Below you will find 8 crystals that contain nitrogen. Their volume per atom and minimum direct gap were calculated with LDA, and Quantum ESPRESSO was the program used.

| crystal | structure | volume per atom (Å³) | minimum direct gap (eV) |
|---|---|---|---|
| ScAlN2 | R3m | 12.033 | 3.12 |
| Si2GeN4 | R3m | 8.646 | 2.61 |
| Sc2InN3 | I4/mmm | 11.339 | 0.41 |
| ScGa2InN4 | P-42m | 12.649 | 2.01 |
| Y2BrNF2 | P-6m2 | 16.821 | 2.48 |
| ScInN2 | P3m1 | 14.305 | 1.56 |
| Y2AsN | P3m1 | 23.377 | 1.32 |
| YScInN3 | C2/m | 12.418 | 0.96 |

A quick scan shows that the minimum direct gap ranges from 0.41 eV for Sc2InN3 up to 3.12 eV for ScAlN2. Next, look at volume per atom against minimum direct gap. Here the values do not follow any clear pattern. If we average separately, the 4 crystals that contain indium reach a mean minimum direct gap of 1.23 eV, and the rest reach 2.38 eV.